**Calculated bulk modulus, transverse speed of sound and formation energy for crystals of space group P4/mmm**

Here we turn to 10 crystals of space group P4/mmm. Their bulk modulus, transverse speed of sound and formation energy, as calculated with PET-OMat-S in UPET, are listed in the table that follows.

<table>
<tr><th>crystal</th><th>bulk modulus (GPa)</th><th>transverse speed of sound (km/s)</th><th>formation energy (eV/atom)</th></tr>
<tr><td>La2ZnPd</td><td>51.5</td><td>1.25</td><td>-0.5310</td></tr>
<tr><td>HfRuN2</td><td>262.6</td><td>3.22</td><td>-0.6665</td></tr>
<tr><td>Co5NiRu2</td><td>176.6</td><td>3.30</td><td>0.1288</td></tr>
<tr><td>FeRu6Sb</td><td>208.4</td><td>2.94</td><td>0.2009</td></tr>
<tr><td>TiTaCo2</td><td>189.9</td><td>2.40</td><td>-0.2803</td></tr>
<tr><td>HfAlC2</td><td>199.3</td><td>3.81</td><td>-0.1211</td></tr>
<tr><td>Co2IrRu</td><td>223.8</td><td>3.21</td><td>0.0949</td></tr>
<tr><td>Cr3Re</td><td>252.3</td><td>3.31</td><td>0.0309</td></tr>
<tr><td>CoPdSi4</td><td>132.5</td><td>2.83</td><td>-0.3513</td></tr>
<tr><td>GePbTeSe</td><td>45.9</td><td>1.86</td><td>-0.1925</td></tr>
</table>

We can see a general tendency here: where the transverse speed of sound is higher, the bulk modulus is mostly higher as well. Co5NiRu2 is one case that doesn't fit. Its transverse speed of sound of 3.30 km/s is higher than the 2.94 km/s of FeRu6Sb. Its bulk modulus of 176.6 GPa is lower than the 208.4 GPa of FeRu6Sb. A further exception appears when we compare HfAlC2 with HfRuN2. Although HfAlC2 has a higher transverse speed of sound than HfRuN2, 3.81 km/s as opposed to 3.22 km/s, its bulk modulus is lower, at 199.3 GPa compared with 262.6 GPa. The 4 crystals that contain ruthenium have a mean bulk modulus of 217.9 GPa, while the remaining ones average 145.2 GPa. Of the crystals in the table, HfRuN2 has the highest bulk modulus, 262.6 GPa, and GePbTeSe the lowest, 45.9 GPa.